Here are 8 crystals of three elements with their densities of states near the Fermi level. These values come from TPSS calculations run in Quantum ESPRESSO 7.5. The crystal structures were relaxed beforehand with PBE, not with the method used for these values. The mean atomic mass isn't a calculated result. It follows directly from the chemical formula.

```
crystal,structure,mean atomic mass (u),DOS within 0.2 eV of the Fermi level (states/eV per atom)
Cd3WS6,Fm-3m,71,0.8
MnCd2Rh,Heusler,96,0.6
CdHgO2,P4/mmm,86,0.2
ZrNiP2,P4/nmm,53,0.4
VMo2Si6,Fmmm,46,0.3
Ta2OsMo,Heusler,162,0.3
LiMg2Pt,Heusler,63,0.4
ZrPdP2,P4/nmm,65,0.5
```

There is no clear trend linking mean atomic mass and density of states near the Fermi level among the entries here. In this set, Cd3WS6 has the highest density of states near the Fermi level, 0.8 states/eV per atom, and CdHgO2 the lowest, 0.2 states/eV per atom.